**Calculated volume per atom and Fermi velocity for crystals with the Heusler structure that contain nickel**

The table lists volume per atom and Fermi velocity for 10 crystals with the Heusler structure that contain nickel, calculated with optB88-vdW in VASP. The mean atomic mass is fixed by the chemical formula rather than computed.

| crystal | mean atomic mass (u) | volume per atom (Å³) | mean Fermi velocity (×10⁵ m/s) |
|---|---|---|---|
| NiCu2Bi | 98.69 | 15.8 | 6.025 |
| TaAlNi2 | 81.33 | 13.3 | 3.530 |
| HfAlNi2 | 80.71 | 14.0 | 3.867 |
| NiCu2Sb | 76.89 | 14.5 | 6.037 |
| NiCu2Sn | 76.12 | 14.1 | 7.289 |
| ZrAlNi2 | 58.90 | 14.3 | 3.404 |
| AlNiCu2 | 53.19 | 12.1 | 7.992 |
| VAlNi2 | 48.83 | 12.1 | 2.296 |
| TiAlNi2 | 48.06 | 12.7 | 3.047 |
| LiAl2Ni | 29.90 | 12.7 | 9.420 |

Replacing one element by its heavier group neighbours, as in TiAlNi2 12.7 Å³, ZrAlNi2 14.3 Å³, HfAlNi2 14.0 Å³, moves the volume per atom in both directions. There is a tendency for the mean atomic mass to be higher in crystals whose volume per atom is larger. The tendency does not hold for ZrAlNi2 and TaAlNi2. The volume per atom of ZrAlNi2 is larger, at 14.3 Å³ against 13.3 Å³, but its mean atomic mass is lower: 58.90 u against 81.33 u. For the 7 crystals that contain aluminium, the mean volume per atom is 13.0 Å³. For all other crystals it is 14.8 Å³.